### Table of density of states near the Fermi level and work function for films with (001) faces

The table lists 11 films with (001) faces with their density of states near the Fermi level and work function. All values were calculated with LDA in VASP 6.6.1.

| crystal | crystal structure | film | DOS within 0.2 eV of the Fermi level (states/eV per atom) | work function (eV) |
|---|---|---|---|---|
| TiSi2(001) | Cmcm | 8.8 Å | 0.346 | 4.7 |
| NiSi(001) | Pnma | 10.9 Å | 0.363 | 4.6 |
| Ag3Au(001) | C2/m | 14.7 Å | 0.269 | 5.0 |
| Ti2NbN3(001) | I4/mmm | 19.2 Å | 0.433 | 3.6 |
| TiN(001) | rock salt | 18.8 Å | 0.385 | 3.2 |
| Al(001) | fcc | 18.1 Å | 0.391 | 4.3 |
| Ni3Sn4(001) | C2/m | 5.0 Å | 0.687 | 4.6 |
| Co2NiSi6(001) | Immm | 11.2 Å | 0.444 | 5.2 |
| PtGe(001) | Pnma | 6.0 Å | 0.434 | 4.9 |
| MoSi2(001) | I4/mmm | 15.6 Å | 0.255 | 4.6 |
| W(001) | – | 14 Å, W at the surface | 0.717 | 4.4 |

Co2NiSi6(001) has the largest work function in the table, 5.2 eV. TiN(001) has the smallest, 3.2 eV. No clear pattern connects the density of states near the Fermi level with the work function in this table.

The mean work function is 3.8 eV for the 3 crystals that contain titanium, and 4.7 eV for the rest. Ti2NbN3(001) and PtGe(001) have nearly the same density of states near the Fermi level: 0.433 states/eV per atom and 0.434 states/eV per atom. Their work function differs clearly, 3.6 eV against 4.9 eV.